# Mean nearest-neighbour distance, density and formation energy for a set of crystals of space group Pna2_1

We calculate the mean nearest-neighbour distance, density and formation energy of 11 crystals of space group Pna2_1 with PET-OMat-S, using UPET, and collect the values in the table below. The mean atomic mass in the table is not a result of the calculations but follows from the formula.

```
crystal,mean atomic mass (u),mean nearest-neighbour distance (Å),density (g/cm³),formation energy (eV/atom)
CdSb2,119,2.8523,5.26,0.0138
CdAs2,87,2.5198,5.06,-0.0620
MgGeSb2,85,2.7176,4.34,-0.0569
VWC,82,2.0453,11.57,-0.3261
TiWC,81,2.1048,10.67,-0.4758
MgSiSb2,74,2.6560,3.95,-0.0196
CdP2,58,2.3154,4.02,-0.1227
InAlN2,42,1.9708,5.40,-0.7009
ZnGeN2,42,1.9201,5.87,-0.2480
MgGeP2,40,2.3910,2.91,-0.3255
MgSiN2,20,1.8354,3.08,-1.2314
```

CdSb2 has the largest mean nearest-neighbour distance in the table, 2.8523 Å, and MgSiN2 has the smallest, 1.8354 Å. On the whole, the formation energy rises with the mean nearest-neighbour distance, with some exceptions.

An exception is TiWC: its mean nearest-neighbour distance of 2.1048 Å is larger than that of ZnGeN2 (1.9201 Å), while its formation energy of -0.4758 eV/atom is lower than that of ZnGeN2 (-0.2480 eV/atom). The series CdP2 2.3154 Å, CdAs2 2.5198 Å, CdSb2 2.8523 Å differs only in one element, taken from successive rows of one group, and the mean nearest-neighbour distance rises throughout.